We look at 15 crystals that contain scandium. Their band gaps were calculated with PBE. The code was SIESTA 5.4.2. The crystal structures were relaxed beforehand with PBEsol. Note on the mass column: it is taken from the formula, not from the calculations.

| crystal | structure | band gap (eV) | mean atomic mass (u) |
|---|---|---|---|
| Sc2Si2O7 | C2/m | 4.414 | 23.46 |
| ScCrH2 | Pmmm | 0.000 | 24.74 |
| Sc2O3 | R-3 | 4.148 | 27.58 |
| YSc2BN4 | I-4m2 | 0.000 | 30.71 |
| ScTiGa2O6 | R3 | 0.000 | 32.83 |
| YSc5N6 | P-3m1 | 0.000 | 33.14 |
| Sc4Ga3InN8 | P2/m | 0.822 | 38.49 |
| Sc2Ga5InN8 | P-42m | 2.160 | 41.59 |
| LaScO3 | I4/mcm | 3.292 | 46.37 |
| Lu2ScAlO6 | I4/m | 3.633 | 51.79 |
| KSc2AgSe4 | P2/m | 1.027 | 69.10 |
| ScTe | NiAs type | 0.000 | 86.28 |
| ScGe2SbTe5 | Cm | 0.248 | 105.55 |
| ScPtSb | half-Heusler | 0.693 | 120.60 |
| ScPb2PTe6 | Fm-3m | 0.000 | 125.59 |

In this table, mean atomic mass and band gap show no clear relation. The mean band gap is 3.097 eV for the 5 crystals that contain oxygen, and 0.495 eV for the others.